Table of electronic permittivity and minimum optical phonon frequency for crystals of space group C2/m

For this report I calculated the electronic permittivity and minimum optical phonon frequency of 10 crystals of space group C2/m with PBEsol, using VASP, and the results are collected in the table.

| crystal | electronic relative permittivity | min. optical phonon at Γ (cm⁻¹) |
|---|---|---|
| TiMoN2O2 | 10.02 | 77.21 |
| GaAlN2 | 6.42 | 166.94 |
| HfTiGe2O8 | 5.31 | 94.64 |
| ZrO2 | 4.34 | 95.46 |
| Mg2ZnO3 | 3.78 | 134.89 |
| TiSi3O8 | 4.59 | 129.59 |
| Na2AlGaO4 | 3.27 | 176.08 |
| Y2ScInN4 | 9.53 | 110.49 |
| Sc2Ge2O7 | 3.87 | -48.13 |
| Ga2Si2O7 | 3.46 | 44.41 |

I also checked whether the electronic permittivity depends on the minimum optical phonon frequency, but the values in the table show no clear link. At the top of the range for minimum optical phonon frequency is Na2AlGaO4 with 176.08 cm⁻¹, and at the bottom is Sc2Ge2O7 with -48.13 cm⁻¹. I have listed imaginary phonon frequencies as negative numbers in the table. Wherever one appears, the structure is not stable in this form.